### Table: mean nearest-neighbour distance and density for crystals of space group P-43m

Below are calculated mean nearest-neighbour distance and density for 11 crystals of space group P-43m. The method throughout is PBEsol, and the code is GPAW. No calculation is needed for the mean atomic mass: it follows from the chemical formula.

```
crystal      mean nearest-neighbour distance (Å)  mean atomic mass (u)  density (g/cm³)
Hg4Se3S                                    2.603                   134            7.895
Nb4Co4SiGe3                                2.429                    71            7.952
Cd4Te3S                                    2.651                   108            5.726
Si7Sn                                      2.396                    39            3.026
Zn3CuS4                                    2.278                    48            4.319
ZnHg3S4                                    2.415                    99            6.936
Mg3HgTe4                                   2.789                    98            4.844
Hg3Sb2P4                                   2.666                   108            6.850
InB3As4                                    2.195                    56            5.486
Zn4SeS3                                    2.341                    55            4.535
MgCd3O4                                    2.061                    53            5.917
```

Of all the entries, Mg3HgTe4 has the largest mean nearest-neighbour distance, at 2.789 Å, and MgCd3O4 has the smallest, at 2.061 Å. On the whole, the mean nearest-neighbour distance goes up as the mean atomic mass goes up. Expect some exceptions. Take Hg4Se3S (mean atomic mass 134 u, mean nearest-neighbour distance 2.603 Å) and Mg3HgTe4 (mean atomic mass 98 u, mean nearest-neighbour distance 2.789 Å). The first has the higher mean atomic mass, but its mean nearest-neighbour distance is smaller, which goes against the trend.